We collect here the maximum zone-centre phonon frequency without LO shift, elastic constant C11 and Poisson's ratio of 16 crystals of space group P3m1. PET-MAD-S 1.6+D3(BJ) calculations in UPET provide every value.

```
crystal,"max. phonon at Γ, no LO shift (cm⁻¹)",C11 (GPa),Poisson's ratio
TiSnS4,386,137.08,0.258
Al4Se3S,449,104.24,0.260
Ga3In5Se6S2,294,81.15,0.268
YAgS2,326,111.35,0.381
InBPN,900,252.03,0.322
AlGa2InSb4,322,87.03,0.275
Ga3InSe4,298,89.91,0.257
Mg3SbP,312,88.70,0.370
Zn2NCl,639,159.06,0.267
Ga4TeSe2S,325,93.50,0.247
Zn2PBr,372,101.46,0.304
GaAlAs2,368,129.30,0.258
Sn4SeS7,368,127.34,0.263
PTeI,323,66.41,0.249
CuBiSbCl,199,59.78,0.305
TiSn2Se2S4,370,126.30,0.253
```

The elastic constant C11 ranges from 59.78 GPa for CuBiSbCl to 252.03 GPa for InBPN. The elastic constant C11 and the maximum zone-centre phonon frequency without LO shift mostly rise together in this table. GaAlAs2 and Al4Se3S run against this trend: GaAlAs2 has the higher elastic constant C11 (129.30 GPa against 104.24 GPa), yet its maximum zone-centre phonon frequency without LO shift is lower, 368 cm⁻¹ against 449 cm⁻¹. The 3 crystals that contain antimony have a mean elastic constant C11 of 78.50 GPa, the others one of 121.47 GPa.